This table covers 9 films that contain arsenic. The surface energy and mean nearest-neighbour distance shown for each were computed with MACE-MPA-0, and the runs were done in MACE.

| crystal | crystal structure | film | surface energy (J/m²) | mean nearest-neighbour distance (Å) |
|---|---|---|---|---|
| In2SbAs(11-20) | R3m | 6.7 Å | 0.415 | 2.6928 |
| SbAs(11-20) | R3m | 10.1 Å | 0.485 | 2.6512 |
| AlAs(110) | zinc blende | 14.1 Å | 0.654 | 2.4529 |
| LiFeAs(100) | P4/nmm | 7.6 Å | 1.032 | 2.4417 |
| Ga3SbAsP(11-20) | P3m1 | 4.1 Å | 0.443 | 2.4288 |
| LiBeAs(100) | P4/nmm | 14.9 Å | 0.631 | 2.4020 |
| Cu2As(100) | P4/nmm | 5.6 Å | 0.741 | 2.3913 |
| Al5As2P3(11-20) | R3m | 3.9 Å | 0.679 | 2.3350 |
| CoAs(001) | Pnma | 8.8 Å | 1.118 | 2.3231 |

The surface energy is highest for CoAs(001), with 1.118 J/m², and lowest for In2SbAs(11-20), with 0.415 J/m². On the whole, a higher surface energy goes with a smaller mean nearest-neighbour distance, but not in every case. Compare AlAs(110) and Ga3SbAsP(11-20). The surface energy is higher for AlAs(110) (0.654 J/m² against 0.443 J/m²), but the mean nearest-neighbour distance of AlAs(110) is larger (2.4529 Å against 2.4288 Å), contrary to the trend. Crystals that contain antimony, 3 in this table, average 0.448 J/m² in surface energy, while the others average 0.809 J/m².